The table below lists the distance to the site's neighbours and change in volume per atom of 16 point defects in crystals that contain iron, all calculated with SevenNet-l3i5 in SevenNet.

| crystal | crystal structure | defect | mean distance to neighbours (Å) | change in volume (%) |
|---|---|---|---|---|
| FeCo | CsCl type | Rh-doped, cell of 32 atoms | 2.502 | −2.0 |
| MnFeCoNi5 | P4/mmm | Zn-doped, cell of 32 atoms | 2.527 | −0.2 |
| NbFeO4 | Cmmm | N-doped, cell of 36 atoms | 1.984 | −0.2 |
| FeSi | P2_13 | Co-doped, cell of 32 atoms | 2.543 | −0.1 |
| Sc2FeBiO6 | R3 | Co-doped, cell of 40 atoms | 2.136 | 0.1 |
| AlFe3 | Fm-3m | Ni-doped, cell of 32 atoms | 2.494 | 0.1 |
| Fe2Ni5Pt | Cmmm | 12.5% Ru | 2.569 | 0.3 |
| Fe2CoPt | P-6m2 | 11.1% Al | 2.634 | 0.8 |
| Fe2Co3Ni3 | P-4m2 | 8.33% Al | 2.538 | 1.1 |
| LiFeP | P4/nmm | As-doped, cell of 24 atoms | 2.329 | 1.8 |
| BaTiFe2O6 | R3 | Sb-doped, cell of 40 atoms | 2.038 | 1.9 |
| Fe2CoNiB4 | Pm | 25% Cu | 2.202 | 2.0 |
| Fe | bcc | 6.25% Hf | 2.602 | 3.1 |
| FeHSe2 | Pnnm | 25% Mg, +0.8% biaxial strain in the (001) plane | 2.623 | 5.0 |
| FeCo5 | Cm | 10% Ru | 2.526 | 5.5 |
| FeN | I-4m2 | 12.5% Se, +2.4% biaxial strain in the (001) plane | 2.257 | 6.4 |

Looking at the change in volume per atom, the two ends are FeN with 12.5% Se (6.4 %) and Rh-doped FeCo (−2.0 %). The change in volume per atom and the distance to the site's neighbours do not seem to be connected in any clear way here.